Calculation record: shear modulus, Debye temperature and longitudinal speed of sound of crystals that contain sulfur

This table contains 16 crystals that contain sulfur. For each, the shear modulus, Debye temperature and longitudinal speed of sound were calculated with Stillinger-Weber in LAMMPS 22 Jul 2025.

```
crystal	structure	shear modulus (GPa)	elastic Debye temperature (K)	longitudinal speed of sound (km/s)
CdS	zinc blende	42	331.64	4.9
Zn6TeSe3S2	C2	33	303.23	4.9
Zn7SeS6	Imm2	26	302.83	5.2
Cd4HgS5	I-4m2	38	298.85	4.6
ZnS	wurtzite	22	289.40	5.2
Zn5HgTe3S3	P3m1	32	274.94	4.8
Cd3HgSeS3	P3m1	34	272.80	4.3
Cd4HgSe2S3	R3m	34	269.27	4.2
Cd5TeSe2S2	Imm2	31	261.41	4.2
Cd8Te3Se4S	R3m	26	229.64	3.8
CdHgSeS	Ima2	28	229.07	3.8
Cd8Te6SeS	F-43m	23	207.14	3.6
Zn5HgTe5S	P3m1	21	206.95	3.8
Cd3Hg3Te2SeS3	P31m	23	201.84	3.5
ZnHg3Te2SeS	Cm	18	169.87	3.2
Hg7Te5SeS	Cm	16	147.42	2.9
```

In most cases, a higher longitudinal speed of sound goes with a higher Debye temperature. The tendency does not hold for Zn7SeS6 compared with CdS. Although the longitudinal speed of sound of Zn7SeS6 is higher, at 5.2 km/s against 4.9 km/s, its Debye temperature of 302.83 K is lower than the 331.64 K of CdS. The 9 crystals that contain tellurium have a mean longitudinal speed of sound of 3.9 km/s, the others a mean of 4.6 km/s.